Net spin moment per atom, degree of spin polarisation near the Fermi level and density of states near the Fermi level of crystals of four elements

The values in this table are net spin moment per atom, degree of spin polarisation near the Fermi level and density of states near the Fermi level for 7 crystals of four elements, calculated in the unnamed code at the PBEsol level. For the structures themselves, a relaxation with PBE was done first, and these calculations start from it.

| crystal | structure | net moment per atom (μB) | degree of spin polarisation (%) | DOS within 0.2 eV of the Fermi level (states/eV per atom) |
|---|---|---|---|---|
| CoNiPd2O4 | C2/m | 0.1 | 30.00 | 0.48 |
| MnNiPd2O4 | C2/m | 0.5 | 9.93 | 0.51 |
| CdCu2GeO4 | P-3m1 | 0.1 | 32.60 | 0.51 |
| CaLaRu2O6 | Fm-3m | 0.3 | 31.56 | 0.61 |
| NaLaRu2O6 | Fm-3m | 0.3 | 10.88 | 0.62 |
| BaLaRu2O6 | Fm-3m | 0.3 | 30.95 | 0.64 |
| BaCu2GeO4 | P-3m1 | 0.1 | 47.41 | 0.66 |

If you compare degrees of spin polarisation near the Fermi level and net spin moments per atom, the crystals with the higher degrees of spin polarisation near the Fermi level mostly have the smaller net spin moments per atom. The trend does not hold everywhere. CaLaRu2O6 has a higher degree of spin polarisation near the Fermi level than CoNiPd2O4 (31.56 % vs. 30.00 %), and still its net spin moment per atom (0.3 μB) is larger than that of CoNiPd2O4 (0.1 μB). The degree of spin polarisation near the Fermi level is highest for BaCu2GeO4, with 47.41 %, and lowest for MnNiPd2O4, with 9.93 %.